For 9 crystals that contain sulfur we calculated the band gaps with r2SCAN in GPAW 26.7.0, and the table collects the results. Unlike the other columns, the mean atomic mass is fixed by the formula alone.

```
crystal           mean atomic mass (u)  band gap (eV)
KInS2 (R-3m)                      54.5          2.494
Ba2TeS (R-3m)                    108.6          1.922
MgCd2S3 (Pmn2_1)                  57.6          1.995
Pb2TeS (Pmm2)                    143.5          0.761
BaCSNCl (P2_1/m)                  46.2          4.494
MgZn4S5 (I-4)                     44.6          2.970
Cd7Te3Se3S (Cm)                  102.8          0.000
SnPbSeS (R3m)                    109.2          0.247
Ga2HgS4 (I-42m)                   66.9          1.877
```

Roughly speaking, the crystals with the higher mean atomic mass are the ones with the smaller band gap, though there are exceptions. One pair that breaks the pattern is Pb2TeS and Cd7Te3Se3S. The mean atomic mass of Pb2TeS is 143.5 u and that of Cd7Te3Se3S is 102.8 u, yet the band gap of Pb2TeS, 0.761 eV, is larger than the 0.000 eV of Cd7Te3Se3S. Of all the crystals here, BaCSNCl has the largest band gap, at 4.494 eV, and Cd7Te3Se3S has the smallest, at 0.000 eV.